# Minimum direct gaps across crystals of three elements

vdW-DF-cx calculations in SIESTA gave the minimum direct gaps listed here for 9 crystals of three elements. All crystal structures had been relaxed with another method, PBEsol, before these runs. The mean atomic mass follows from the formula alone and was not calculated.

| crystal | structure | mean atomic mass (u) | minimum direct gap (eV) |
|---|---|---|---|
| Si4Ge5Sn | Imm2 | 59 | 0.38 |
| Pb3Te2Se | P3m1 | 159 | 0.93 |
| NaBiO2 | P4mm | 66 | 1.28 |
| Li4PbO4 | Cmcm | 33 | 1.57 |
| NaSbO3 | R-3 | 39 | 2.93 |
| LiNbO3 | C2/m | 30 | 3.66 |
| ZnSiO3 | R32 | 28 | 3.80 |
| Si5GeN8 | I-4 | 23 | 3.80 |
| ZnSiN2 | Pna2_1 | 30 | 3.86 |

At 3.86 eV, the minimum direct gap of ZnSiN2 is the largest in the table. At 0.38 eV, that of Si4Ge5Sn is the smallest. Where the mean atomic mass is higher, the minimum direct gap is usually smaller. One exception is ZnSiN2 compared with ZnSiO3: a higher mean atomic mass (30 u against 28 u), but a larger minimum direct gap (3.86 eV against 3.80 eV).